Overview of substitution energy and density of states near the Fermi level in aluminium-doped crystals that contain sulfur

For 9 aluminium-doped crystals that contain sulfur, the table gives the substitution energy and density of states near the Fermi level calculated with PBE+D3(BJ) in VASP 6.6.1.

| crystal | crystal structure | defect | substitution energy (eV) | DOS within 0.4 eV of the Fermi level (states/eV per atom) |
|---|---|---|---|---|
| NbWS4 | P-6m2 | Al-doped, cell of 24 atoms | 2.4 | 0.264 |
| TaNbSeS3 | P3m1 | Al-doped, cell of 24 atoms | 2.4 | 0.559 |
| VW2MoS8 | Pmm2 | Al-doped, cell of 24 atoms | 2.3 | 0.333 |
| ZrNbTeS3 | P3m1 | Al-doped, cell of 24 atoms | 1.0 | 0.481 |
| TiVS4 | P-3m1 | Al-doped, −2.4% biaxial strain in the (0001) plane, cell of 24 atoms | 1.0 | 0.395 |
| TiSnSe2S2 | P2/m | Al-doped, cell of 24 atoms | -1.1 | 0.292 |
| Pt3Se4S2 | P-3m1 | Al-doped, cell of 36 atoms | -1.1 | 0.190 |
| VSnS4 | P2/m | Al-doped, cell of 24 atoms | -1.4 | 0.446 |
| ReSnSeS3 | P3m1 | Al-doped, cell of 24 atoms | -1.8 | 0.411 |

A mean substitution energy of -1.4 eV is found for the 3 crystals that contain tin, against 1.3 eV for the others. Density of states near the Fermi level shows no clear dependence on substitution energy here. Neutral defects are assumed throughout, and the energies are for exchange of atoms with the pure elements.